The table lists the minimum direct gap and lattice parameter a of 10 crystals of space group I-42m that contain sulfur. All values were calculated with PBEsol in the unnamed plane-wave code.

```
crystal    minimum direct gap (eV)  a (Å)
KNa2SbS4                      1.92   7.12
SrLi2SnS4                     2.40   6.65
Zr3HfS8                       1.01   6.17
Zr2HfTiS8                     0.65   6.12
ZnCd3S4                       1.19   5.71
Ag3PS4                        1.17   5.57
Li3PS4                        2.79   5.55
ZnAu2SiS4                     0.28   5.29
AlGaCu2S4                     0.89   5.24
ZnGa2S4                       1.93   5.16
```

KNa2SbS4 has the largest lattice parameter a in the table, at 7.12 Å. ZnGa2S4 has the smallest lattice parameter a, at 5.16 Å. The lattice parameter a does not tell us much about the minimum direct gap in this table. There is no clear pattern. Compare Ag3PS4 and Li3PS4. Their lattice parameter a is nearly equal, at 5.57 Å and 5.55 Å. Their minimum direct gap differs clearly, at 1.17 eV and 2.79 eV. 3 crystals in the table contain zinc. Their mean lattice parameter a is 5.39 Å. The other crystals have a mean lattice parameter a of 6.06 Å.

Calculations of this kind do not tell us if each crystal can be made. Some of these crystals are only known on paper.